For 10 crystals of space group Cmmm that contain nitrogen, the Poisson's ratio, longitudinal speed of sound, volume per atom and Debye temperature were calculated with PBEsol in the unnamed code and are given in the table.

| crystal | Poisson's ratio | longitudinal speed of sound (km/s) | volume per atom (Å³) | elastic Debye temperature (K) |
|---|---|---|---|---|
| ZrHf2N | 0.29 | 4.7 | 17.191 | 327.54 |
| HfTi2N | 0.24 | 5.9 | 14.468 | 465.39 |
| ZrHf3N4 | 0.26 | 6.4 | 11.505 | 533.15 |
| Hf3MoN4 | 0.25 | 6.4 | 11.036 | 543.29 |
| Hf3TiN4 | 0.24 | 6.5 | 10.944 | 560.34 |
| Y3HfN4 | 0.20 | 7.1 | 13.393 | 602.81 |
| Zr3HfN4 | 0.25 | 7.4 | 11.700 | 615.40 |
| Y3TiN4 | 0.21 | 8.0 | 12.855 | 681.61 |
| Ti2TaNbN4 | 0.26 | 8.0 | 9.949 | 699.96 |
| Ti2NbMoN4 | 0.29 | 8.6 | 9.763 | 718.04 |

A higher Debye temperature mostly goes with a smaller volume per atom in this table. Y3HfN4 has a higher Debye temperature than ZrHf3N4, 602.81 K against 533.15 K. Its volume per atom is nevertheless larger, 13.393 Å³ against 11.505 Å³. Of all entries, ZrHf2N has the largest volume per atom (17.191 Å³) and Ti2NbMoN4 the smallest volume per atom (9.763 Å³).